This table holds calculated surface energy, band gap and electron affinity for 13 films that contain zinc. The method was PBE, and the program was VASP.

| crystal | crystal structure | film | surface energy (J/m²) | band gap (eV) | electron affinity (eV) |
|---|---|---|---|---|---|
| ZnCd4Te5(100) | Imm2 | 4.6 Å | 0.2 | 1.99 | 3.425 |
| Ca4ZnO5(110) | I4/m | 10.6 Å | 1.1 | 2.25 | 1.382 |
| ZnSe(110) | zinc blende | 12.2 Å | 0.3 | 1.64 | 4.063 |
| ZnHgBiBr(11-20) | P3m1 | 9.4 Å | 0.1 | 0.49 | 4.162 |
| MgZn2O3(010) | Imm2 | 19.6 Å | 0.9 | 1.48 | 4.644 |
| ZnCdO2(11-20) | P3m1 | 5.2 Å | 0.7 | 1.12 | 4.689 |
| Zn3CdSe2S2(11-20) | P3m1 | 6.0 Å | 0.3 | 2.07 | 3.857 |
| MgZnO2(010) | C2/m | 4.6 Å | 1.8 | 0.15 | 4.340 |
| ZnS(110) | zinc blende | 7.7 Å | 0.4 | 2.42 | 3.669 |
| ZnO(10-10) | wurtzite | 11.4 Å | 0.9 | 0.90 | 4.906 |
| ZnHg4Te5(100) | I-4m2 | 4.6 Å | 0.1 | 1.30 | 3.779 |
| ZnHgSe2(10-10) | P6_3mc | 7.3 Å | 0.2 | 0.71 | 4.718 |
| Zn4HgTeSe4(100) | Imm2 | 6.3 Å | 0.3 | 1.23 | 4.144 |

The band gap spans from 0.15 eV for MgZnO2(010) to 2.42 eV for ZnS(110). In most cases, where the electron affinity is larger, the band gap is smaller. Not all pairs follow the trend. ZnCdO2(11-20) has a larger electron affinity than ZnHgBiBr(11-20) (4.689 eV vs. 4.162 eV). Its band gap is larger, though: 1.12 eV vs. 0.49 eV. Likewise, ZnO(10-10) does not follow the tendency when set against MgZnO2(010). Its electron affinity is 4.906 eV, while MgZnO2(010) has 4.340 eV. So ZnO(10-10) has the larger electron affinity. Its band gap of 0.90 eV is still larger than the 0.15 eV of MgZnO2(010). Split the table by whether the crystals contain mercury. The 4 that do have a mean band gap of 0.93 eV. The others have 1.56 eV.